The table lists the elastic constant C11, lattice parameter c, electronic permittivity and elastic constant C12 of 7 crystals of space group R3m, calculated with PBE+D3(BJ) in VASP 6.6.1.

\begin{tabular}{lrrrr}
\hline
crystal & C11 (GPa) & c (Å) & electronic relative permittivity & C12 (GPa) \\
\hline
MoSeS & 210 & 18.3895 & 14.0 & 49.22 \\
MoSe2 & 186 & 18.9825 & 14.7 & 43.04 \\
MgSiN2 & 312 & 15.8404 & 4.7 & 105.16 \\
LiAsNF & 155 & 18.8278 & 5.3 & 84.37 \\
WS2 & 255 & 18.1061 & 11.8 & 54.99 \\
WTeS & 195 & 19.1324 & 15.0 & 36.27 \\
MoS2 & 234 & 17.9608 & 13.1 & 57.28 \\
\hline
\end{tabular}

- Where the electronic permittivity is higher, the elastic constant C12 is mostly lower.
- Contrary to this tendency, the elastic constant C12 of MoS2 (57.28 GPa) is higher than that of WS2 (54.99 GPa), even though the electronic permittivity of MoS2 (13.1) is higher than that of WS2 (11.8).
- The electronic permittivity is highest for WTeS, at 15.0, and lowest for MgSiN2, at 4.7.
- Among the crystals, the 4 that contain sulfur average 13.5 in electronic permittivity, against 8.2 for the remainder.